# Films that contain oxygen: surface energy and band gap

The table lists 20 films that contain oxygen with their surface energy and band gap. All values were calculated with PBEsol in VASP.

| crystal | crystal structure | film | surface energy (J/m²) | band gap (eV) |
|---|---|---|---|---|
| Al2O3(0001) | R-3c | 17.4 Å | 1.8 | 4.9 |
| ZrTiO4(100) | Pmn2_1 | 3.9 Å | 0.4 | 4.2 |
| LuVO4(110) | I4_1/amd | 9.9 Å | 0.9 | 2.7 |
| BiAsO4(001) | I4_1/a | 8.7 Å | 0.6 | 2.7 |
| CeO2(111) | fluorite | 6.2 Å | 0.8 | 1.9 |
| ScGa2InO6(10-10) | P-3m1 | 11.5 Å | 1.0 | 1.9 |
| GeSnO4(100) | P-42_1m | 6.9 Å | 1.1 | 1.8 |
| HfSnO4(010) | Cmmm | 13.6 Å | 1.2 | 1.8 |
| In4Te3O3(010) | Cm | 4.2 Å | 0.3 | 1.5 |
| MgSnO3(11-20) | R-3 | 10.6 Å | 1.6 | 1.4 |
| CsRbO2(100) | Imm2 | 10.5 Å | 0.4 | 1.0 |
| ZnCdO2(11-20) | R3m | 6.7 Å | 0.8 | 0.9 |
| GaAgO2(11-20) | P3m1 | 6.3 Å | 0.2 | 0.8 |
| ZnO(001) | rock salt | 19.2 Å | 0.7 | 0.8 |
| Bi2Se2O(100) | P4/nmm | 8.1 Å | 0.4 | 0.8 |
| NiO(101) | P4_2/mmc | 4.9 Å | 1.1 | 0.0 |
| LiVO2(11-20) | R-3m | 6.9 Å | 1.6 | 0.0 |
| CoNiO2(11-20) | R-3m | 7.0 Å | 1.5 | 0.0 |
| HfVO4(100) | P2_1 | 9.6 Å | 1.3 | 0.0 |
| TiWO4(100) | I-4m2 | 5.9 Å | 1.5 | 0.0 |

The surface energy and the band gap show no clear relation in this table. The surface energy ranges from 0.2 J/m² for GaAgO2(11-20) to 1.8 J/m² for Al2O3(0001).